## Crystals of space group P-6m2 that contain nitrogen: electron–phonon coupling constant, volume per atom, density of states near the Fermi level and electron mean free path at 300 K

Calculated values (PBEsol, the unnamed code) of the electron–phonon coupling constant, volume per atom, density of states near the Fermi level and electron mean free path at 300 K are tabulated for 10 crystals of space group P-6m2 that contain nitrogen.

| crystal | electron–phonon coupling λ | volume per atom (Å³) | DOS within 0.2 eV of the Fermi level (states/eV per atom) | electron mean free path at 300 K (nm) |
|---|---|---|---|---|
| TaWCN | 0.2 | 10.5 | 0.2 | 14.70 |
| HfTaNb2N4 | 0.2 | 10.7 | 0.2 | 12.60 |
| HfTi3N4 | 0.4 | 9.8 | 0.3 | 7.52 |
| Hf2CN | 0.4 | 11.9 | 0.2 | 8.01 |
| Zr2Mo3N5 | 0.5 | 10.7 | 0.4 | 4.38 |
| Ti2Ta2VN5 | 0.5 | 9.8 | 0.5 | 4.19 |
| Zr2HfNbN4 | 0.5 | 11.3 | 0.4 | 4.79 |
| TiNb2CN2 | 0.6 | 10.5 | 0.7 | 3.29 |
| TiW3N4 | 0.7 | 9.8 | 0.4 | 3.85 |
| Nb2MoN3 | 0.9 | 10.4 | 0.4 | 4.20 |

- The electron mean free path at 300 K of TaWCN, 14.70 nm, is the longest electron mean free path at 300 K in the table. At the other end stands TiNb2CN2 with 3.29 nm.
- The electron mean free path at 300 K and the density of states near the Fermi level tend to move in opposite directions.
- Ti2Ta2VN5 and TiW3N4 run against this. Ti2Ta2VN5 has the longer electron mean free path at 300 K (4.19 nm against 3.85 nm), but its density of states near the Fermi level, 0.5 states/eV per atom, is higher than the 0.4 states/eV per atom of TiW3N4.
- Mean electron mean free path at 300 K: 10.50 nm for the 3 crystals that contain tantalum, 5.15 nm for all others.